## Electron affinity, band gap and ionisation energy of films with (10-10) faces

This table contains calculated values of electron affinity, band gap and ionisation energy for 11 films with (10-10) faces. The calculations used PBE and were carried out in CP2K. Atomic positions and cell parameters were taken from a preceding PBEsol relaxation.

```
crystal               crystal structure    film  electron affinity (eV)  band gap (eV)  ionisation energy (eV)
CdS(10-10)                     wurtzite  14.3 Å                   4.448           1.45                     5.9
ZnO(10-10)                     wurtzite   5.6 Å                   4.495           1.36                     5.9
LiAgCl2(10-10)                     R-3m   6.5 Å                   4.582           1.39                     6.0
AlF3(10-10)                        R-3c   4.3 Å                   3.636           6.37                    10.0
Sc2Al3InN6(10-10)                  P31m   4.9 Å                   2.709           1.62                     4.3
ZrSiC2(10-10)                    P6_3mc  14.2 Å                   2.946           0.25                     3.2
ScGa2InO6(10-10)                  P-3m1   5.7 Å                   4.573           2.12                     6.7
TiSiC2(10-10)                    P6_3mc   5.6 Å                   4.256           1.01                     5.3
Cd3Hg3TeSe2S3(10-10)               P31m  19.3 Å                   4.911           0.46                     5.4
BaSr2O3(10-10)                    P-3m1  12.8 Å                   1.956           0.53                     2.5
Sc2InN3(10-10)                    P-3m1  11.2 Å                   3.413           0.30                     3.7
```

- The largest band gap in the table belongs to AlF3(10-10) (6.37 eV), the smallest to ZrSiC2(10-10) (0.25 eV).
- The data show a tendency for a larger band gap to go with a higher ionisation energy.
- Compare Sc2Al3InN6(10-10) (band gap 1.62 eV, ionisation energy 4.3 eV) with ZnO(10-10) (band gap 1.36 eV, ionisation energy 5.9 eV). Here the crystal with the larger band gap has the lower ionisation energy.